This table holds calculated values for 7 crystals that contain silicon. It gives their formation energy and volume per atom. PBEsol in VASP was used. Mean atomic mass is fixed by the formula. It is not an output of the calculations.

| crystal | formation energy (eV/atom) | volume per atom (Å³) | mean atomic mass (u) |
|---|---|---|---|
| NiPd3Si3Ge (Pm) | -0.56 | 14.219 | 66.9 |
| Ti3SiO8 (P3m1) | -2.99 | 22.305 | 25.0 |
| SiGe3O8 (Cmmm) | -2.03 | 9.016 | 31.2 |
| TiSi3O8 (P3m1) | -2.90 | 18.764 | 21.7 |
| Ni2Si3Ge (Pn-3m) | -0.37 | 13.620 | 45.7 |
| SiGePb2O8 (P-4m2) | -1.24 | 25.450 | 53.6 |
| VPt2Si (P2_1/m) | -0.49 | 14.403 | 117.3 |

- Crystals with a higher formation energy mostly have a higher mean atomic mass.
- The tendency does not hold for Ni2Si3Ge and NiPd3Si3Ge. The formation energy of Ni2Si3Ge is higher (-0.37 eV/atom, against -0.56 eV/atom for NiPd3Si3Ge). Its mean atomic mass is lower (45.7 u, against 66.9 u).
- The 4 crystals that contain oxygen have a mean formation energy of -2.29 eV/atom. The others have a mean of -0.47 eV/atom.
- The largest value of the formation energy is -0.37 eV/atom, for Ni2Si3Ge. The smallest is -2.99 eV/atom, for Ti3SiO8.